### Results for crystals that contain gallium: density, band gap and volume per atom

For 12 crystals that contain gallium, the density, band gap and volume per atom were calculated with HSE06, using the unnamed plane-wave code, and are collected in the table below.

| crystal | density (g/cm³) | band gap (eV) | volume per atom (Å³) |
|---|---|---|---|
| Li2Ga2SeS3 (C2) | 3.3 | 3.89 | 20.8 |
| Ba2Sc3GaO8 (P3) | 3.9 | 4.78 | 18.4 |
| AlGaCd2As2S2 (Pm) | 4.6 | 1.72 | 24.0 |
| ScGaO3 (P6_3/mmc) | 4.9 | 4.70 | 11.0 |
| Al2GaCd3Sb3Te3 (Cm) | 5.2 | 1.32 | 32.0 |
| ZnGaCuSe3 (Cm) | 5.3 | 1.17 | 22.5 |
| Ti3Ga (Cu3Au type) | 5.5 | 0.00 | 16.1 |
| AlGaCuAgTe4 (I-4) | 5.5 | 0.96 | 29.2 |
| Ga3InBSb5 (R3m) | 5.6 | 0.00 | 27.8 |
| AlGaCu2O4 (P2/c) | 5.7 | 2.95 | 10.5 |
| GaCuTe2 (I-42d) | 5.8 | 1.32 | 27.7 |
| Ba6AlGaO10 (I-42m) | 5.9 | 0.00 | 17.0 |

- The highest density belongs to Ba6AlGaO10, at 5.9 g/cm³. The lowest density belongs to Li2Ga2SeS3, at 3.3 g/cm³.
- On the whole, the density and the band gap move in opposite directions: where the density is higher, the band gap is mostly smaller.
- An exception can be seen in AlGaCu2O4 and ZnGaCuSe3. With a density of 5.7 g/cm³ against 5.3 g/cm³, AlGaCu2O4 has the higher density, and still its band gap is larger: 2.95 eV against 1.17 eV for ZnGaCuSe3.